Crystals of space group Pm and their mean nearest-neighbour distance and band gap

The table that follows gathers 17 crystals of space group Pm together with their mean nearest-neighbour distance and band gap. The values are not measured but calculated, with LDA as implemented in GPAW. I have included the mean atomic mass for reference. It is taken from the formula, not computed.

| crystal | mean nearest-neighbour distance (Å) | mean atomic mass (u) | band gap (eV) |
|---|---|---|---|
| Na2Sb2TeSe3 | 2.87 | 81.8 | 0.612 |
| ZrHfP2I2 | 2.65 | 97.6 | 1.276 |
| Cu4AgAuSn4 | 2.59 | 103.4 | 0.000 |
| Mg3Cd4HgSe8 | 2.57 | 84.7 | 0.740 |
| ZrHf3Pb4S12 | 2.54 | 92.0 | 0.923 |
| Ni4AgAuSn4 | 2.54 | 101.4 | 0.000 |
| HfPtSe2S2 | 2.45 | 99.3 | 0.307 |
| Al3InAs4 | 2.45 | 61.9 | 1.168 |
| Zn2InAgSe4 | 2.44 | 83.7 | 0.000 |
| Al3InP4 | 2.37 | 40.0 | 1.423 |
| Al2In4B2Sb3As5 | 2.35 | 79.7 | 0.000 |
| ZrHfS6 | 2.32 | 57.8 | 0.795 |
| Si3Ge8C | 2.26 | 56.4 | 0.000 |
| BaCaHf2O6 | 2.13 | 63.0 | 3.401 |
| TaSiC2 | 1.92 | 58.3 | 0.000 |
| Al3InN4 | 1.90 | 31.5 | 2.281 |
| Ge3Sn3N8 | 1.90 | 49.0 | 0.890 |

On the whole, crystals with a higher mean atomic mass also have a larger mean nearest-neighbour distance, although the rule is not without exceptions. Consider HfPtSe2S2 and Na2Sb2TeSe3. The mean atomic mass is 99.3 u for HfPtSe2S2 and 81.8 u for Na2Sb2TeSe3, so HfPtSe2S2 has the higher mean atomic mass. Its mean nearest-neighbour distance, however, is smaller: 2.45 Å, as against 2.87 Å. A steady rise of the mean nearest-neighbour distance appears in the series Al3InN4 1.90 Å, Al3InP4 2.37 Å, Al3InAs4 2.45 Å, in which only one element changes, moving down a group. Some of these crystals exist only on paper, and calculations of this kind cannot settle whether all of them can be made.